For 14 point defects in crystals that contain silicon, the table gives the distance to the site's neighbours and change in volume per atom, all calculated in MACE at the MACE-MPA-0 level.

| crystal | crystal structure | defect | mean distance to neighbours (Å) | change in volume (%) |
|---|---|---|---|---|
| Si3C | P3m1 | P-doped, cell of 32 atoms | 2.302 | 6.272 |
| NiSi | P2_13 | 6.25% Bi | 2.660 | 4.816 |
| IrRuSi2 | P4/mmm | In-doped, cell of 32 atoms | 2.854 | 2.406 |
| Si4GeSnN8 | Pm | Ga-doped, cell of 28 atoms | 1.877 | 1.991 |
| CoNi2PtSi4 | P2_1/m | 12.5% Zn | 2.578 | 1.535 |
| Si4Ge | R-3m | Sb-doped, cell of 40 atoms | 2.584 | 1.310 |
| VCrSiC | R3m | 14.3% Ta | 2.178 | 1.275 |
| Cu2HgSiTe4 | I-42m | Zn-doped, cell of 32 atoms | 2.701 | 0.998 |
| TiFe4Si3 | P4/mmm | N-doped, cell of 32 atoms | 2.317 | 0.966 |
| Si5Sn | P3m1 | Ga-doped, cell of 24 atoms | 2.485 | 0.657 |
| Si3Ge3Sn2 | Cm | Sb-doped, cell of 32 atoms | 2.666 | -0.153 |
| ZrSiO4 | I4_1/amd | Hf-doped, cell of 48 atoms | 2.208 | -0.389 |
| ThSi | Pnma | Y-doped, cell of 32 atoms | 3.067 | -0.478 |
| SiSn | Cm | N-doped, cell of 32 atoms | 2.226 | -4.624 |

Knowing the change in volume per atom of a crystal here doesn't tell you much about its distance to the site's neighbours. Y-doped ThSi comes out on top for distance to the site's neighbours with 3.067 Å, while Ga-doped Si4GeSnN8 sits at the bottom with 1.877 Å.